Using the unnamed code, we computed the change in volume per atom and gap between filled and empty levels of 15 selenium-doped crystals at the r2SCAN+rVV10 level. The results are listed in the table.

| crystal | crystal structure | defect | change in volume (%) | gap between filled and empty levels (eV) |
|---|---|---|---|---|
| InAs | zinc blende | Se-doped, cell of 32 atoms | 0.9 | 0.000 |
| SiGe | zinc blende | Se-doped, cell of 54 atoms | 0.6 | 0.000 |
| WMo3Te4S4 | P3m1 | Se-doped, cell of 48 atoms | 0.4 | 0.000 |
| HgTe | zinc blende | Se-doped, cell of 32 atoms | -1.0 | 0.399 |
| Mo4Te5S3 | Cm | Se-doped, cell of 24 atoms | 0.8 | 0.675 |
| RuS2 | Pa-3 | Se-doped, cell of 48 atoms | 0.6 | 0.808 |
| Mg2C | antifluorite | Se-doped, cell of 48 atoms | 2.4 | 0.832 |
| WMo3S8 | P-6m2 | Se-doped, cell of 36 atoms | 0.6 | 0.902 |
| WMoTe4 | P-6m2 | Se-doped, cell of 24 atoms | -1.1 | 0.908 |
| WS2 | P6_3/mmc | Se-doped, cell of 24 atoms | 1.0 | 1.111 |
| GeS2 | P4_2/nmc | Se-doped, cell of 24 atoms | 1.0 | 1.169 |
| SnS2 | CdI2 type | Se-doped, cell of 27 atoms | -0.7 | 1.711 |
| ScVO4 | I4_1/amd | Se-doped, cell of 36 atoms | 4.1 | 1.986 |
| Ga2TeS2 | I4_1md | Se-doped, cell of 30 atoms | -0.7 | 2.395 |
| Sc2Ge2O7 | C2/m | Se-doped, cell of 33 atoms | 1.7 | 3.733 |

- With a change in volume per atom of 4.1 %, Se-doped ScVO4 stands at the upper end of the range, while Se-doped WMoTe4, at -1.1 %, marks the lower end.
- Across the crystals listed, the gap between filled and empty levels gives no reliable indication of the change in volume per atom.
- Separating the 5 crystals that contain tellurium from the rest gives mean values of the change in volume per atom of -0.3 % and 1.2 %, respectively.